The table below lists maximum atomic spin moment and maximum gap near the Fermi level for 9 point defects in crystals that contain sulfur. All values were calculated with r2SCAN in VASP.

```
crystal  crystal structure                      defect  max. spin moment of an atom (μB)  max. gap near the Fermi level (eV)
MgS              rock salt                     3.7% As                             0.284                                2.55
Mo2SeS3                  –              8.33% P, sheet                             0.158                                1.18
ZnGa2S4                I-4   N-doped, cell of 35 atoms                             0.592                                1.69
KAuS                  Cmcm   P-doped, cell of 24 atoms                             0.295                                1.43
KCrS2                 R-3m                    14.3% Sr                             3.223                                1.58
Mg3SeS2               P3m1  Bi-doped, cell of 24 atoms                             0.353                                1.33
AlAgS2               I-42d  Cd-doped, cell of 32 atoms                             0.051                                2.29
SnS2                 Fd-3m                    6.25% Mg                             0.243                                1.30
MoS2                     –             7.14% Cl, sheet                             0.319                                1.31
```

No clear link between the maximum atomic spin moment and the maximum gap near the Fermi level appears in these results. KCrS2 with 14.3% Sr has the largest maximum atomic spin moment in the table, at 3.223 μB. Cd-doped AlAgS2 has the smallest, at 0.051 μB.